**Calculated defect formation energy and outward shift of the neighbours of molybdenum vacancies**

The table below lists defect formation energy and outward shift of the neighbours for 10 molybdenum vacancies. All values were calculated at the PBE level with Quantum ESPRESSO 7.5.

<table>
<tr><th>crystal</th><th>crystal structure</th><th>defect</th><th>defect formation energy (eV)</th><th>mean outward shift of neighbours (Å)</th></tr>
<tr><td>WMoO6</td><td>P4mm</td><td>Mo vacancy, cell of 31 atoms</td><td>15.56</td><td>-0.395</td></tr>
<tr><td>MoS2</td><td>–</td><td>Mo vacancy, sheet, cell of 35 atoms</td><td>4.55</td><td>0.006</td></tr>
<tr><td>WMo</td><td>P4/mmm</td><td>Mo vacancy, +0.75% biaxial strain in the (001) plane, cell of 31 atoms</td><td>3.36</td><td>-0.021</td></tr>
<tr><td>W2MoSi6</td><td>C222</td><td>Mo vacancy, cell of 35 atoms</td><td>2.57</td><td>-0.076</td></tr>
<tr><td>Mo3B2</td><td>P4/mbm</td><td>Mo vacancy (12-fold site), cell of 29 atoms</td><td>1.38</td><td>-0.040</td></tr>
<tr><td>TiMo3N4</td><td>P-6m2</td><td>Mo vacancy (site 2 of 2), cell of 31 atoms</td><td>0.99</td><td>0.041</td></tr>
<tr><td>MgMo2P2O10</td><td>P1</td><td>Mo vacancy (site 2 of 2), cell of 29 atoms</td><td>0.83</td><td>0.162</td></tr>
<tr><td>WMo3N4</td><td>P-6m2</td><td>Mo vacancy (site 1 of 2), cell of 31 atoms</td><td>0.82</td><td>0.028</td></tr>
<tr><td>TaMoN2</td><td>Pmm2</td><td>Mo vacancy, cell of 31 atoms</td><td>-0.47</td><td>0.066</td></tr>
<tr><td>WMoN2</td><td>P-6m2</td><td>Mo vacancy, +1% biaxial strain in the (0001) plane, cell of 35 atoms</td><td>-2.02</td><td>0.042</td></tr>
</table>

- In general, the defect formation energy is lower where the outward shift of the neighbours is larger. The relation is a tendency, not a rule.
- The Mo vacancy in MoS2 and the Mo vacancy in W2MoSi6 do not follow this tendency. The Mo vacancy in MoS2 has the larger outward shift of the neighbours (0.006 Å against -0.076 Å), but its defect formation energy (4.55 eV) is higher than that of the Mo vacancy in W2MoSi6 (2.57 eV).
- The Mo vacancy in MgMo2P2O10 has the largest outward shift of the neighbours in this set (0.162 Å). The smallest value is that of the Mo vacancy in WMoO6 (-0.395 Å).
- Splitting the table by whether the crystals contain tungsten gives mean outward shifts of the neighbours of -0.084 Å for those 5 crystals and 0.047 Å for the others.